**Calculated effective hole mass and band gap of crystals that contain silicon**

The table below lists the effective hole mass and band gap of 12 crystals that contain silicon, calculated with GLLB-SC in GPAW. All structures were first relaxed with PBE and then used unchanged in the calculations.

<table>
<tr><th>crystal</th><th>hole mass (mₑ)</th><th>band gap (eV)</th></tr>
<tr><td>Si4Ge5Sn (Cm)</td><td>0.122</td><td>0.6</td></tr>
<tr><td>ZrSiC2 (Cm)</td><td>1.854</td><td>0.8</td></tr>
<tr><td>Si10GeSn (Cm)</td><td>0.211</td><td>0.9</td></tr>
<tr><td>Si5Ge3 (P-43m)</td><td>0.180</td><td>0.9</td></tr>
<tr><td>Si9Pb (I-4)</td><td>0.224</td><td>0.9</td></tr>
<tr><td>Si9Ge (I-4)</td><td>0.228</td><td>1.1</td></tr>
<tr><td>Ti3Pt3SiGe2 (I-4m2)</td><td>0.647</td><td>1.4</td></tr>
<tr><td>ZrSiC2 (R3m)</td><td>1.001</td><td>2.1</td></tr>
<tr><td>SiGeO4 (P2_1/c)</td><td>1.488</td><td>4.8</td></tr>
<tr><td>Si3SnO8 (Cmmm)</td><td>1.741</td><td>5.7</td></tr>
<tr><td>SiGe3O8 (C2)</td><td>3.333</td><td>6.6</td></tr>
<tr><td>SiO2 (P4_12_12)</td><td>1.857</td><td>9.8</td></tr>
</table>

On the whole, the effective hole mass tends to rise with the band gap. For Si9Ge and ZrSiC2 (Cm) the pattern is reversed: Si9Ge has the larger band gap (1.1 eV vs 0.8 eV) but the smaller effective hole mass (0.228 mₑ vs 1.854 mₑ).